### Crystals of space group P-4m2: effective hole mass and band gap

This table collects calculated effective hole mass and band gap for 7 crystals of space group P-4m2. The calculations were carried out in VASP 6.6.1 with r2SCAN+rVV10. Prior to the calculations reported here, each structure was relaxed with r2SCAN. The mean atomic mass was not calculated but simply worked out from each formula.

| crystal | mean atomic mass (u) | hole mass (mₑ) | band gap (eV) |
|---|---|---|---|
| Ga3InP4 | 55.99 | 0.23 | 1.7 |
| ZnCdSe2 | 83.93 | 0.25 | 1.2 |
| Al3InP4 | 39.96 | 0.34 | 1.8 |
| Hf2NiPtGe2 | 126.00 | 0.40 | 0.3 |
| Zr2NiPtGe2 | 96.91 | 0.46 | 0.5 |
| Al2CO | 20.49 | 0.70 | 1.4 |
| Ti2NiPtGe2 | 82.46 | 0.70 | 0.4 |

Crystals whose mean atomic mass is higher mostly turn out to have a smaller band gap. Ga3InP4 and Al2CO are a case where the tendency fails, since Ga3InP4 has the higher mean atomic mass (55.99 u compared with 20.49 u) but a band gap that is larger (1.7 eV compared with 1.4 eV).

Of the crystals in the table, Al3InP4 has the largest band gap (1.8 eV) and Hf2NiPtGe2 has the smallest band gap (0.3 eV). ZnCdSe2 (mean atomic mass 83.93 u) and Ti2NiPtGe2 (mean atomic mass 82.46 u) are nearly identical in mean atomic mass but not in band gap, which is 1.2 eV and 0.4 eV respectively. The 3 crystals that contain germanium have a mean band gap of 0.4 eV, whereas the others have a mean of 1.5 eV. The calculations say nothing about whether all these crystals can be made, and a number of them exist only on paper.